**Data set on crystals that contain caesium: volume per atom and density**

For 8 crystals that contain caesium, the volume per atom and density were computed with SevenNet-0+D3(BJ) using SevenNet, and the results are collected in the following table. The mean atomic mass in the table is not a calculated result but follows from the chemical formula.

```
crystal            structure  volume per atom (Å³)  mean atomic mass (u)  density (g/cm³)
CsLiH2O2                  Pm                15.550                 28.98              3.1
Cs2CdSe2O6              R-3m                18.853                 57.47              5.1
CsRbBi2F8               P2/m                19.091                 65.69              5.7
Cs2AgBiBr6            P4/mmm                36.316                106.21              4.9
CsGeI3      cubic perovskite                40.684                117.25              4.8
Cs2TeI6                Fm-3m                44.021                128.31              4.8
CsRbPtI6               F-43m                39.221                130.54              5.5
CsPbI3      cubic perovskite                50.045                144.16              4.8
```

The mean atomic masses roughly follow the volumes per atom, with the higher mean atomic masses found mostly among the crystals of larger volume per atom. This does not hold for CsGeI3 compared with CsRbPtI6. With a larger volume per atom, 40.684 Å³ versus 39.221 Å³, CsGeI3 nonetheless has a lower mean atomic mass, 117.25 u versus 130.54 u.

Separating the 4 crystals that contain iodine from the others gives mean volumes per atom of 43.493 Å³ and 22.453 Å³, respectively. Of the crystals listed, CsPbI3 has the largest volume per atom, 50.045 Å³, and CsLiH2O2 has the smallest volume per atom, 15.550 Å³.

It cannot be concluded from these calculations that all of the crystals can be prepared, and some of them exist only on paper.